Computed substitution energy, change in volume per atom and gap between filled and empty levels for a set of bismuth-doped crystals that contain antimony

The table below gives the substitution energy, change in volume per atom and gap between filled and empty levels of 8 bismuth-doped crystals that contain antimony, as calculated with PBEsol in VASP.

| crystal | crystal structure | defect | substitution energy (eV) | change in volume (%) | gap between filled and empty levels (eV) |
|---|---|---|---|---|---|
| RuSb2 | Pnnm | Bi-doped, cell of 24 atoms | 0.60 | 0.7 | 0.0 |
| Cs3Sb2Cl9 | P321 | Bi-doped, cell of 28 atoms | -0.36 | 0.9 | 2.3 |
| Na3Sb | Cmcm | Bi-doped, −1.2% biaxial strain in the (11-20) plane, cell of 32 atoms | 0.21 | 0.3 | 0.4 |
| RbGaSbH | P3m1 | Bi-doped, cell of 36 atoms | 0.28 | 0.6 | 0.6 |
| Ge2Sb2Te5 | Cm | Bi-doped, cell of 36 atoms | -0.21 | 1.2 | 0.0 |
| Hf4CoIr3Sb4 | P-43m | Bi-doped, cell of 24 atoms | 1.00 | 0.7 | 1.2 |
| Ag3SbS3 | R3c | Bi-doped, cell of 28 atoms | -0.07 | 0.2 | 0.4 |
| InSb | zinc blende | Bi-doped, cell of 32 atoms | 0.28 | 0.6 | 0.0 |

The gap between filled and empty levels and the substitution energy do not appear to be related in any systematic way here.

The energies given here are for neutral defects and assume exchange of atoms with the pure elements.